For 9 point defects in crystals that contain arsenic, the change in volume per atom and distance to the site's neighbours given below were calculated with MACE-MPA-0 in MACE 0.3.16.

| crystal | crystal structure | defect | change in volume (%) | mean distance to neighbours (Å) |
|---|---|---|---|---|
| RbSr3AsSe2 | P4/mmm | Sn-doped, cell of 28 atoms | 2.1 | 3.37 |
| Ga2In2AsP3 | R3m | 16.7% Ge | 1.7 | 2.56 |
| AlGaAsP | I2_12_12_1 | Te-doped, cell of 32 atoms | 1.3 | 2.69 |
| Ga2In6As7P | Pm | Mg-doped, cell of 32 atoms | 0.9 | 2.61 |
| Ga5SbAs2P2 | R3m | Zn-doped, cell of 30 atoms | −0.1 | 2.51 |
| GaAs | wurtzite | Si-doped, cell of 36 atoms | −0.9 | 2.42 |
| AlIn2AsP2 | I-4m2 | S-doped, cell of 30 atoms | −1.0 | 2.64 |
| Ga2AsP | R3m | 12.5% Si | −1.2 | 2.38 |
| GaInAsP | R3m | 25% Zn | −3.0 | 2.45 |

The smallest change in volume per atom, −3.0 %, belongs to GaInAsP with 25% Zn, and the largest, 2.1 %, to Sn-doped RbSr3AsSe2. Crystals with a larger change in volume per atom tend to have a larger distance to the site's neighbours as well. Compared with S-doped AlIn2AsP2, Ga2In2AsP3 with 16.7% Ge has a larger change in volume per atom (1.7 % against −1.0 %) but a smaller distance to the site's neighbours (2.56 Å against 2.64 Å), contrary to the trend.